For 10 crystals of four elements, the table gives the minimum direct gaps as calculated with r2SCAN in VASP. A relaxation with PBE provides the crystal structures used here. The calculations do not produce the mean atomic mass, which follows from the chemical formula.

| crystal | mean atomic mass (u) | minimum direct gap (eV) |
|---|---|---|
| Mg3Zn2Cd3O8 (Pmm2) | 42 | 1.5 |
| NbPb2BiO6 (Pmm2) | 81 | 2.2 |
| ScZnInO4 (R3m) | 41 | 2.2 |
| ZrTi2GeO8 (I-4m2) | 32 | 2.2 |
| Ba2TaBiO6 (R-3) | 76 | 3.0 |
| ScPb2SbO6 (Imm2) | 68 | 3.4 |
| ZrHfPb2O6 (Cm) | 78 | 3.5 |
| LiTi2AlO6 (Pmm2) | 23 | 3.5 |
| Ba3GaPO7 (P6_3mc) | 52 | 3.7 |
| SrCaZr2O6 (I-42m) | 41 | 4.3 |

The minimum direct gap ranges from 1.5 eV for Mg3Zn2Cd3O8 to 4.3 eV for SrCaZr2O6. No consistent trend links the mean atomic mass to the minimum direct gap among the crystals listed.